# Computed mean nearest-neighbour distance, formation energy, band gap and density of crystals of space group P3m1 that contain oxygen

Listed here are 8 crystals of space group P3m1 that contain oxygen together with their mean nearest-neighbour distance, formation energy, band gap and density. The calculations used r2SCAN+rVV10 as implemented in the unnamed plane-wave code.

| crystal | mean nearest-neighbour distance (Å) | formation energy (eV/atom) | band gap (eV) | density (g/cm³) |
|---|---|---|---|---|
| Pt4SeS3O4 | 2.22 | −0.468 | 0.7 | 9.789 |
| GePbCO | 2.12 | 0.391 | 0.0 | 7.849 |
| LaY3O6 | 2.31 | −3.830 | 4.5 | 5.899 |
| CdGeCO | 2.01 | 0.415 | 0.0 | 5.866 |
| MgZn2Sn3O6 | 2.05 | −1.487 | 0.9 | 5.333 |
| MgGe2SnO5 | 2.01 | −1.477 | 0.4 | 4.596 |
| MgZn2Ge3O6 | 1.97 | −1.346 | 0.7 | 4.425 |
| Si3SnO8 | 1.63 | −2.525 | 3.9 | 2.378 |

As a rule, the entries with a larger band gap are those with a lower formation energy. Compare Pt4SeS3O4 with MgGe2SnO5. Pt4SeS3O4 has the larger band gap, 0.7 eV against 0.4 eV, and still its formation energy of −0.468 eV/atom is higher than the −1.477 eV/atom of MgGe2SnO5.